Calculated density, volume per atom and band gap for crystals of space group P6_3mc that contain oxygen

We used GPAW with PBEsol to calculate the density, volume per atom and band gap of 14 crystals of space group P6_3mc that contain oxygen. The table shows what came out.

```
crystal  density (g/cm³)  volume per atom (Å³)  band gap (eV)
ZrSiO4               2.2                23.381           5.03
HfSiO4               3.2                23.362           4.90
SnSiO4               2.6                22.482           2.98
CaAlBiO              5.5                22.231           0.70
CaAlSbO              4.0                21.213           1.32
TiSiO4               1.9                20.769           4.10
CaAlAsO              3.6                18.413           2.02
CaAlPO               2.7                17.342           2.25
BaGeO3               6.0                14.180           3.54
SiCO4                2.1                13.483           5.83
AlTlCO               8.1                13.297           0.00
AlInCO               5.7                12.296           0.27
MgZnO2               4.3                11.869           1.63
MgZn2O3              4.7                11.841           1.30
```

In general, the band gap goes down as the density goes up, although not in every case. One case that goes against this is BaGeO3 compared with CaAlSbO. With a density of 6.0 g/cm³ against 4.0 g/cm³, BaGeO3 has the higher density, but its band gap of 3.54 eV is larger than the 1.32 eV of CaAlSbO. The density ranges from 1.9 g/cm³ for TiSiO4 up to 8.1 g/cm³ for AlTlCO.